# Calculated mean nearest-neighbour distance and surface energy of films that contain gallium

For 15 films that contain gallium, the table gives the mean nearest-neighbour distance and surface energy as calculated with PET-MAD-S 1.6 in UPET.

```
crystal           crystal structure    film  mean nearest-neighbour distance (Å)  surface energy (J/m²)
Zr3Ga2(100)                  P4/mbm   3.6 Å                               2.8452                   2.13
Ta2Ga3(100)                    P4/m  22.4 Å                               2.6532                   1.69
GaInSbAs(11-20)                P3m1   8.6 Å                               2.5606                   0.34
LiGaAu(110)            half-Heusler   6.4 Å                               2.5356                   0.63
GaAs(110)               zinc blende  22.4 Å                               2.4463                   0.66
Al2GaAs3(11-20)                P3m1   6.0 Å                               2.4346                   0.84
GaAlAs2(11-20)                 P3m1  12.0 Å                               2.4326                   0.69
Al3GaAs3P(11-20)                R3m   8.0 Å                               2.3964                   0.82
GaInBAs3(11-20)                P3m1   5.9 Å                               2.2698                   0.49
GaIn2AsN2(11-20)               P3m1   5.4 Å                               2.0974                   0.58
GaInAsN(11-20)                  R3m   3.6 Å                               2.0858                   0.00
Cr2GaC(11-20)              P6_3/mmc   7.1 Å                               2.0673                   2.60
Y2ScGaN4(11-20)                 R3m   4.9 Å                               2.0402                   2.04
GaN(10-10)                 wurtzite   8.3 Å                               1.8731                   1.83
GaCuO2(10-10)              P6_3/mmc   7.6 Å                               1.8724                   0.88
```

The mean nearest-neighbour distance does not follow the surface energy in any clear way here. Of all crystals in the table, Zr3Ga2(100) has the largest mean nearest-neighbour distance (2.8452 Å) and GaCuO2(10-10) the smallest (1.8724 Å).